Values of distance to the site's neighbours and change in volume per atom for point defects in crystals that contain cobalt

This table contains calculated distance to the site's neighbours and change in volume per atom for 11 point defects in crystals that contain cobalt. Method: PET-OMat-S. Code: UPET.

```json
[
  {"crystal": "TiTaCoRu", "crystal structure": "P4mm", "defect": "25% Ni", "mean distance to neighbours (Å)": 2.84, "change in volume (%)": -0.065},
  {"crystal": "Co3W", "crystal structure": "P6_3/mmc", "defect": "Pt-doped, cell of 24 atoms", "mean distance to neighbours (Å)": 2.60, "change in volume (%)": 2.219},
  {"crystal": "Co2Ag", "crystal structure": "CdI2 type", "defect": "12.5% Au", "mean distance to neighbours (Å)": 2.72, "change in volume (%)": 4.923},
  {"crystal": "Ga4FeCo3", "crystal structure": "P4/mmm", "defect": "Si-doped, cell of 32 atoms", "mean distance to neighbours (Å)": 2.43, "change in volume (%)": -0.695},
  {"crystal": "Co3S4", "crystal structure": "Fd-3m", "defect": "8.33% Al", "mean distance to neighbours (Å)": 2.27, "change in volume (%)": 2.961},
  {"crystal": "Li6CoCl8", "crystal structure": "Fm-3m", "defect": "Mg-doped, cell of 30 atoms", "mean distance to neighbours (Å)": 2.51, "change in volume (%)": -0.115},
  {"crystal": "Al4CoPtRu2", "crystal structure": "P4/mmm", "defect": "Fe-doped, cell of 32 atoms", "mean distance to neighbours (Å)": 2.52, "change in volume (%)": -0.880},
  {"crystal": "LaCo2P2", "crystal structure": "I4/mmm", "defect": "25% Ni", "mean distance to neighbours (Å)": 2.25, "change in volume (%)": 0.495},
  {"crystal": "Al2CoRh", "crystal structure": "P4/mmm", "defect": "12.5% Ni", "mean distance to neighbours (Å)": 2.51, "change in volume (%)": 0.249},
  {"crystal": "MgCoO2", "crystal structure": "R-3m", "defect": "14.3% Bi", "mean distance to neighbours (Å)": 2.32, "change in volume (%)": 6.586},
  {"crystal": "Co", "crystal structure": "fcc", "defect": "Pt-doped, cell of 27 atoms", "mean distance to neighbours (Å)": 2.55, "change in volume (%)": 1.933}
]
```

No trend linking change in volume per atom to distance to the site's neighbours is evident in the data.